## Crystals of space group Pm that contain selenium: band gap and volume per atom

Calculated band gap and volume per atom for 9 crystals of space group Pm that contain selenium follow. Method: PBEsol, program: VASP. Unlike the other columns, mean atomic mass is fixed by the formula.

| crystal | band gap (eV) | mean atomic mass (u) | volume per atom (Å³) |
|---|---|---|---|
| SnPbTeSe | 0.000 | 133.12 | 30.35 |
| Ge4Bi3SbSe10 | 0.176 | 101.61 | 26.49 |
| MgCd2HgSe2S2 | 0.660 | 83.97 | 26.09 |
| Zr3HfSe8 | 0.420 | 90.33 | 22.54 |
| KInH2Se2 | 0.000 | 52.31 | 22.16 |
| CdCu4HgSi2Se8 | 0.152 | 78.45 | 22.06 |
| CuAg3P4Se4 | 0.000 | 68.91 | 21.25 |
| Ta2TeSe2 | 0.000 | 129.49 | 20.91 |
| CuSbSe2O8 | 0.240 | 39.27 | 14.42 |

The table gives no clear connection between volume per atom and band gap. Zr3HfSe8 (22.54 Å³) and KInH2Se2 (22.16 Å³) are close in volume per atom, yet their band gap is 0.420 eV and 0.000 eV.